# Crystals that contain tin and their calculated Debye temperature and elastic constant C44

For 20 crystals that contain tin, we calculated the Debye temperature and elastic constant C44 with PET-MAD-S 1.6, using UPET 0.3.1, and collect the results in the following table.

| crystal | elastic Debye temperature (K) | C44 (GPa) |
|---|---|---|
| Cs2SnF6 (Fm-3m) | 243.20 | 18 |
| Ag2AuSn (P-3m1) | 161.16 | 22 |
| Sn3P4 (P6_3/m) | 234.86 | 16 |
| Sn3N4 (P6_3/m) | 310.55 | 31 |
| ZnSn2Te3 (P-3m1) | 168.34 | 22 |
| SiGe3Sn2 (P3m1) | 271.83 | 28 |
| MgSnN2 (R3m) | 490.31 | 53 |
| CuAgSn (I4/mmm) | 164.25 | 6 |
| CsSnF3 (cubic perovskite) | 241.70 | 13 |
| Mg4SnN4 (P-43m) | 673.51 | 90 |
| GeSnS2 (R-3m) | 309.32 | 50 |
| CdSnSb2 (I-42d) | 186.98 | 25 |
| ZnSnAs2 (I-42d) | 275.35 | 44 |
| Si5Ge5Sn2C2 (R3m) | 394.77 | 45 |
| ScCuSn (half-Heusler) | 351.44 | 56 |
| LiAlSn (half-Heusler) | 371.57 | 47 |
| NaSnN (P6_3mc) | 387.93 | 44 |
| SnF2 (fluorite) | 267.33 | 20 |
| SnPb4Te5 (I4/mmm) | 166.04 | 10 |
| Ru4GeSn3 (R3) | 319.16 | 55 |

Among the crystals in the table, Mg4SnN4 has the highest Debye temperature (673.51 K) and Ag2AuSn has the lowest Debye temperature (161.16 K). In most cases, a higher Debye temperature goes together with a higher elastic constant C44. CsSnF3 is an exception to this trend: its Debye temperature is higher than that of Ag2AuSn (241.70 K against 161.16 K), yet its elastic constant C44 is lower (13 GPa against 22 GPa). The 4 crystals that contain nitrogen have a mean Debye temperature of 465.57 K, compared with 257.96 K for the remaining crystals.